## Calculated electron–phonon coupling constant, c-axis product of resistivity and mean free path, c-axis phonon-limited resistivity at 300 K and density of states near the Fermi level of crystals that contain tungsten

This table contains calculated electron–phonon coupling constant, c-axis product of resistivity and mean free path, c-axis phonon-limited resistivity at 300 K and density of states near the Fermi level for 9 crystals that contain tungsten. Method: PBEsol. Code: unnamed code.

| crystal | structure | electron–phonon coupling λ | c-axis product of resistivity and mean free path (×10⁻¹⁶ Ω m²) | c-axis phonon-limited resistivity at 300 K (μΩ cm) | DOS within 0.2 eV of the Fermi level (states/eV per atom) |
|---|---|---|---|---|---|
| TaWMo | I4mm | 0.168 | 10.51 | 4.19 | 0.386 |
| WMoN | R3m | 0.650 | 12.83 | 42.25 | 0.543 |
| TaCuW2 | P4mm | 0.208 | 17.12 | 15.97 | 0.437 |
| TiWGe4 | P4/mmm | 0.300 | 21.70 | 24.78 | 0.350 |
| TiIr2W | P4/mmm | 0.726 | 8.18 | 22.65 | 0.827 |
| TaWMo | P3m1 | 0.213 | 7.79 | 4.12 | 0.460 |
| HfWC2 | P-3m1 | 0.829 | 11.39 | 42.37 | 0.422 |
| NbWGe4 | P4/mmm | 0.225 | 42.38 | 39.51 | 0.305 |
| V2W | I4/mmm | 0.739 | 5.85 | 15.72 | 1.140 |

The table shows a broad inverse relation between c-axis product of resistivity and mean free path and density of states near the Fermi level: a larger c-axis product of resistivity and mean free path usually accompanies a lower density of states near the Fermi level. Counter to this, WMoN combines a larger c-axis product of resistivity and mean free path than TaWMo (I4mm) (12.83 ×10⁻¹⁶ Ω m² against 10.51 ×10⁻¹⁶ Ω m²) with a higher density of states near the Fermi level (0.543 states/eV per atom against 0.386 states/eV per atom). The density of states near the Fermi level is highest for V2W and lowest for NbWGe4, at 1.140 states/eV per atom and 0.305 states/eV per atom respectively.